### A look at minimum direct gaps in crystals of two elements

For 16 crystals of two elements, we calculated the minimum direct gaps with r2SCAN, using VASP, and gathered the results in the table. For the geometry, an earlier relaxation with PBE+D3(BJ) was used. One property here is not a result of the calculations at all: the mean atomic mass follows from the formula alone.

```
crystal            minimum direct gap (eV)  mean atomic mass (u)
AlCl3 (C2/m)                          5.90                    33
Nb2O5 (P2_1/m)                        3.24                    38
CdI2 (P-3m1)                          2.72                   122
BiI3 (P-31m)                          2.51                   147
SbBr3 (C2/m)                          2.45                    90
SbI3 (R-3)                            2.24                   126
PtO2 (CdI2 type)                      2.19                    76
SnS2 (CdI2 type)                      2.18                    61
SnS2 (I-42d)                          2.03                    61
InS (C2/m)                            1.85                    73
SnS2 (P6_3mc)                         1.75                    61
WO2 (R3m)                             1.65                    72
SnS2 (Fd-3m)                          1.51                    61
SnSe2 (CdI2 type)                     1.22                    92
In2Te5 (Cmc2_1)                       1.00                   124
GaTe (P6_3/mmc)                       0.98                    99
```

Knowing the mean atomic mass of a crystal here tells you little about its minimum direct gap. Of all the crystals here, AlCl3 has the largest minimum direct gap (5.90 eV) and GaTe the smallest (0.98 eV).